For 8 crystals that contain selenium, we calculated the minimum direct gap, volume per atom and density with r2SCAN+rVV10, using VASP. The results are collected in the table below.

```
crystal     structure  minimum direct gap (eV)  volume per atom (Å³)  density (g/cm³)
MgCdSeS          P3m1                      1.9                  25.4             4.05
HfSnSe3S         P3m1                      1.6                  24.9             6.29
WMo3Se8          Imm2                      1.4                  20.7             7.36
Mo2TeSeS2        P3m1                      1.2                  20.3             6.30
SnPbSeS         P-6m2                      0.9                  35.6             5.10
HfSn3SeS7          Pm                      0.9                  23.4             4.96
ZnSnSe2         P-6m2                      0.8                  30.3             4.68
MoSn2Se3S3         Cm                      0.2                  23.7             5.19
```

The density ranges from 4.05 g/cm³ for MgCdSeS to 7.36 g/cm³ for WMo3Se8. Crystals with a higher density tend to have a smaller volume per atom, although the trend is not strict.

HfSnSe3S runs against this trend. Its density is higher than that of HfSn3SeS7 (6.29 g/cm³ against 4.96 g/cm³), yet its volume per atom is larger (24.9 Å³ against 23.4 Å³). Although HfSnSe3S has the larger volume per atom, it is the denser of the two because its atoms are heavier on average, 94.4 u against 69.8 u for HfSn3SeS7. Density is the mean atomic mass divided by the volume per atom, so this difference in mass accounts for the result. Taking only the 3 crystals that contain molybdenum, the mean density comes to 6.28 g/cm³. Over all other entries it is 5.02 g/cm³. SnPbSeS and MoSn2Se3S3 have nearly the same density, 5.10 g/cm³ and 5.19 g/cm³, but clearly different volumes per atom, 35.6 Å³ and 23.7 Å³. Whether each of these crystals can actually be made is not shown by such calculations. Some of them are known only on paper.